# Volumes per atom across crystals that contain bismuth

Here are 10 crystals that contain bismuth. We calculated their volumes per atom with PBE, using VASP. The mean atomic mass is here for reference. It's fixed by the formula, not computed.

```
crystal      structure  mean atomic mass (u)  volume per atom (Å³)
SnBi         rock salt                 163.8                  32.3
InBi            P4/nmm                 161.9                  31.3
PdPtSnBi         P-6m2                 157.3                  22.1
Bi2Sb2Te5Se         Pm                 137.8                  34.7
V3BiSb            R-3m                  96.7                  18.9
Pb2BiAsS6         C2/m                  89.1                  25.1
SnPbBi2O6          R-3                  84.0                  17.1
Lu2YBi3O9         P31m                  80.7                  14.5
SrBiNO2         I4/mcm                  68.5                  15.6
CoBiO3            P4mm                  63.2                  11.8
```

Put the volume per atom next to the mean atomic mass. Mostly, when one goes up, so does the other. Here's an exception. The volume per atom of Bi2Sb2Te5Se, 34.7 Å³, is larger than the 31.3 Å³ of InBi. Even so, the mean atomic mass of Bi2Sb2Te5Se is lower: 137.8 u, where InBi has 161.9 u.

Which crystal has the largest volume per atom? That's Bi2Sb2Te5Se, at 34.7 Å³. The smallest belongs to CoBiO3, at 11.8 Å³. Average the volume per atom over the 4 crystals that contain oxygen. You get 14.8 Å³. Over the rest, 27.4 Å³.